## Results for crystals of two elements: Debye temperature, elastic constant C44, mean nearest-neighbour distance and elastic constant C11

Calculations with SevenNet-0 in SevenNet 0.13.0 were carried out for 8 crystals of two elements. The table gives the resulting Debye temperature, elastic constant C44, mean nearest-neighbour distance and elastic constant C11.

```
crystal               elastic Debye temperature (K)  C44 (GPa)  mean nearest-neighbour distance (Å)  C11 (GPa)
PbS (rock salt)                              195.25      13.76                               3.0052        110
Mg2Sn (antifluorite)                         231.96      17.35                               2.9511         53
Ni2O3 (R-3c)                                 352.62      22.92                               1.9695        167
ZrZn2 (cubic Laves)                          259.80      27.17                               2.7723        153
AgMo7 (Im-3m)                                238.14      30.89                               2.7494        264
ThRh3 (Cu3Au type)                           228.02      36.02                               2.9273        228
Al2Fe5 (R-3m)                                412.46      49.33                               2.4531        222
VZn3 (Cu3Au type)                            319.16      56.22                               2.7107        149
```

As a rule, the crystals whose Debye temperature is higher are those whose mean nearest-neighbour distance is smaller. The tendency is not without exceptions. The tendency does not hold for Mg2Sn and ThRh3: with 231.96 K the Debye temperature of Mg2Sn is higher than the 228.02 K of ThRh3, while the mean nearest-neighbour distance of Mg2Sn, 2.9511 Å, is larger than that of ThRh3, 2.9273 Å. No crystal in the table exceeds the mean nearest-neighbour distance of PbS, which is 3.0052 Å, and none falls below that of Ni2O3, which is 1.9695 Å.